# On the lattice parameter a and lattice parameter b of crystals of space group P2_1 that contain arsenic

Set out below are the lattice parameter a and lattice parameter b of 9 crystals of space group P2_1 that contain arsenic. Every value was calculated with VASP, using PBE.

| crystal | a (Å) | b (Å) |
|---|---|---|
| Ni2AsPS2 | 5.629 | 5.63 |
| CoNiGe6As6 | 6.412 | 6.16 |
| Hf2AsBrO2 | 5.798 | 5.81 |
| TiGeAs2O | 6.366 | 5.85 |
| GaCo2As | 4.638 | 4.62 |
| AlGaCo2Cu2As2 | 5.873 | 5.92 |
| CoGe3As3 | 6.361 | 6.11 |
| Co2SbAsS2 | 5.716 | 5.72 |
| CoAuAs2S2 | 5.877 | 5.91 |

The lattice parameter a is largest for CoNiGe6As6, with 6.412 Å, and smallest for GaCo2As, with 4.638 Å. On the whole, crystals with a larger lattice parameter b also have a larger lattice parameter a, though the tendency is not without exceptions. Compare AlGaCo2Cu2As2 with TiGeAs2O. With 5.92 Å against 5.85 Å, AlGaCo2Cu2As2 has a larger lattice parameter b, yet its lattice parameter a of 5.873 Å is smaller than the 6.366 Å of TiGeAs2O. For the other crystals the mean lattice parameter a is 5.588 Å, while for the 3 that contain germanium it is 6.380 Å.